Table of crystals that contain phosphorus with their volume per atom and minimum optical phonon frequency

Here are 6 crystals that contain phosphorus with their volume per atom and minimum optical phonon frequency. The values come from r2SCAN calculations run in GPAW.

| crystal | volume per atom (Å³) | min. optical phonon at Γ (cm⁻¹) |
|---|---|---|
| AlInSbP (P-4m2) | 27.210 | 49.31 |
| Na3P (P6_3/mmc) | 23.177 | 74.24 |
| Al2AsP (R3m) | 21.733 | 96.12 |
| KMgP (P4/nmm) | 24.880 | 107.95 |
| NaZnP (half-Heusler) | 18.712 | 168.14 |
| MoP (WC type) | 14.469 | 394.16 |

Of all the crystals listed, AlInSbP has the largest volume per atom and MoP the smallest volume per atom: 27.210 Å³ and 14.469 Å³, respectively. Going up in minimum optical phonon frequency, the volume per atom mostly goes down: a higher minimum optical phonon frequency tends to come with a smaller volume per atom. KMgP doesn't fit that tendency. Its minimum optical phonon frequency is higher than that of Na3P (107.95 cm⁻¹ against 74.24 cm⁻¹), yet its volume per atom is larger (24.880 Å³ against 23.177 Å³).